Calculated formation energy and density of crystals of space group P4/mmm

Using the unnamed code and r2SCAN, we obtained the formation energy and density of 6 crystals of space group P4/mmm, listed in the table that follows.

```
crystal	formation energy (eV/atom)	density (g/cm³)
Ti2PtRh	-0.84	10.7
TiNbN2	-1.53	6.9
BaCaHf2O6	-3.56	7.4
HfZnBi	0.05	11.0
BaSrPb2O6	-1.86	7.9
Ta2Al5Rh	-0.30	8.0
```

HfZnBi has the highest formation energy in the table, at 0.05 eV/atom, and BaCaHf2O6 has the lowest formation energy, at -3.56 eV/atom. On the whole, the formation energy rises with the density. Compare Ti2PtRh and Ta2Al5Rh. Ti2PtRh has the higher density, 10.7 g/cm³ against 8.0 g/cm³, yet the formation energy of Ti2PtRh, at -0.84 eV/atom, is lower than the -0.30 eV/atom of Ta2Al5Rh.